### Calculated elastic constant C44 and volume per atom for crystals of two elements

This brief covers 13 crystals of two elements. The elastic constant C44 and volume per atom in the table come from my MACE-MPA-0 calculations in MACE.

```
crystal               C44 (GPa)  volume per atom (Å³)
CrB2 (P6_3/mmc)           205.7                 7.838
Ni2Pd (I4/mmm)            115.5                12.522
CoCu (P4/nmm)              96.3                11.526
Fe4C (Pm-3m)               89.0                10.675
Co5Cu (P-3m1)              76.3                11.068
Ta5Mo3 (P4/mmm)            50.4                17.165
Rh2Sb (antifluorite)       44.4                18.225
MoPb2 (P6_222)             36.1                22.555
Y3Ag2 (P4/mbm)             20.8                26.550
Mg2Pt (antifluorite)       19.4                20.399
Zn2Pt (antifluorite)       15.4                17.671
PbTe (rock salt)           12.6                35.372
AsS (rock salt)             3.6                19.158
```

I find the highest elastic constant C44 for CrB2 (205.7 GPa) and the lowest for AsS (3.6 GPa). On the whole, a larger volume per atom mostly comes with a lower elastic constant C44 here. Compare MoPb2 with Zn2Pt: MoPb2 has the larger volume per atom (22.555 Å³ versus 17.671 Å³), but an elastic constant C44 (36.1 GPa) that is higher than that of Zn2Pt (15.4 GPa). Y3Ag2 compared with AsS is a further case. Its volume per atom is larger (26.550 Å³ vs. 19.158 Å³), and its elastic constant C44 is nevertheless higher (20.8 GPa vs. 3.6 GPa).